For 9 crystals that contain sulfur we calculated the density, minimum direct gap and mean nearest-neighbour distance with PBE, using VASP, and collected the results in the table below.

```
crystal            density (g/cm³)  minimum direct gap (eV)  mean nearest-neighbour distance (Å)
K3PS4 (I-42m)                  1.7                     2.64                                2.480
ZnSO4 (I-4)                    2.8                     4.96                                1.569
Mg5Zn3SeS7 (P3m1)              2.9                     1.96                                2.424
BaCa7Zn4S12 (Pm)               3.3                     2.31                                2.526
MgCd4TeS4 (I-4m2)              4.4                     0.69                                2.578
Ba2CaWS6 (I4/m)                4.5                     0.46                                2.582
Mg2Cd3Te4S (Cm)                4.7                     1.12                                2.718
Zn8Te3SeS4 (P3m1)              4.8                     0.46                                2.426
Sn4PbTe4S (R3m)                6.4                     0.24                                3.080
```

The largest minimum direct gap here is that of ZnSO4, 4.96 eV, and the smallest is that of Sn4PbTe4S, 0.24 eV. Across the table, a higher density tends to go with a smaller minimum direct gap.

ZnSO4 and K3PS4 are an example where the tendency fails: the density of ZnSO4 is higher (2.8 g/cm³ against 1.7 g/cm³), and still its minimum direct gap, 4.96 eV, is larger than the 2.64 eV found for K3PS4. Of the crystals in the table, 4 contain tellurium. Their minimum direct gap averages 0.63 eV, while the other crystals average 2.47 eV.

Expect volumes from PBE to be slightly above measured ones, and densities slightly below.